### Computed net spin moment per atom and formation energy for a set of crystals that contain niobium

For 8 crystals that contain niobium, the net spin moment per atom and formation energy were calculated with PBEsol, using VASP 6.6.1. The results are given in the table below.

```
crystal            net moment per atom (μB)  formation energy (eV/atom)
Lu2TiNbO7 (Cm)                        0.091                      -3.196
ZrTiNb2O8 (Pm)                        0.096                      -2.932
TaNb2VO8 (Cmm2)                       0.261                      -2.661
Li3NbCo2O6 (C2/m)                     0.519                      -1.832
Nb4VN5 (I4/m)                         0.121                      -1.202
Nb3CrN4 (C2/m)                        0.293                      -1.029
NbCrSi4N6 (P-3m1)                     0.268                      -0.483
BaNbMnSb2 (I-4m2)                     0.432                      -0.339
```

The highest formation energy in the table belongs to BaNbMnSb2 (-0.339 eV/atom), and the lowest belongs to Lu2TiNbO7 (-3.196 eV/atom). The net spin moment per atom and the formation energy mostly move in the same direction. A crystal with a larger net spin moment per atom usually also has a higher formation energy. Comparing Li3NbCo2O6 with NbCrSi4N6 shows an exception. The net spin moment per atom of Li3NbCo2O6 is larger (0.519 μB against 0.268 μB), while its formation energy is lower (-1.832 eV/atom against -0.483 eV/atom). Of the crystals in the table, 4 contain oxygen. Their mean formation energy is -2.655 eV/atom, while the remaining crystals average -0.763 eV/atom.